Results for crystals that contain tantalum: mean nearest-neighbour distance, formation energy and density

I ran PBEsol calculations in VASP for 9 crystals that contain tantalum, and the table gives the resulting mean nearest-neighbour distance, formation energy and density. For clarity, the mean atomic mass is derived from the formula and is not a calculated result.

```
crystal	structure	mean nearest-neighbour distance (Å)	formation energy (eV/atom)	density (g/cm³)	mean atomic mass (u)
ZrTiTa12	R-3	2.8201	0.0479	15.363	165.0
TaPt2WTe8	P2/m	2.7006	-0.1320	9.546	148.0
Zr2Ta3	R-3m	2.8657	0.1232	12.599	145.1
HfTa2C3	Cmmm	2.2323	-0.8098	14.093	96.1
TaNb3Se8	Cmmm	2.5282	-0.6497	6.653	91.0
ZrTaWC3	P3m1	2.2164	-0.5217	12.153	82.0
TaVC2	P6_3mc	1.9930	-0.0595	8.860	64.0
Sr2TaInO6	I4/m	2.1186	-2.7869	7.047	56.7
TaNb3Al8	Cm	2.6921	-0.3130	5.881	56.3
```

- Crystals with a higher density tend to have a higher mean atomic mass as well, although the trend is not strict.
- Compare HfTa2C3 with TaPt2WTe8. The density is 14.093 g/cm³ for HfTa2C3 and 9.546 g/cm³ for TaPt2WTe8, so it is higher for HfTa2C3, yet the mean atomic mass of HfTa2C3, 96.1 u, is lower than the 148.0 u of TaPt2WTe8.
- The density of TaPt2WTe8 is lower than that of HfTa2C3 despite its heavier atoms, because those atoms take up more room: a volume per atom of 25.740 Å³ against 11.320 Å³. Density is the mean atomic mass divided by the volume per atom, and here the difference in volume outweighs the difference in mass.
- At the upper end of the density values is ZrTiTa12 with 15.363 g/cm³. At the lower end is TaNb3Al8 with 5.881 g/cm³.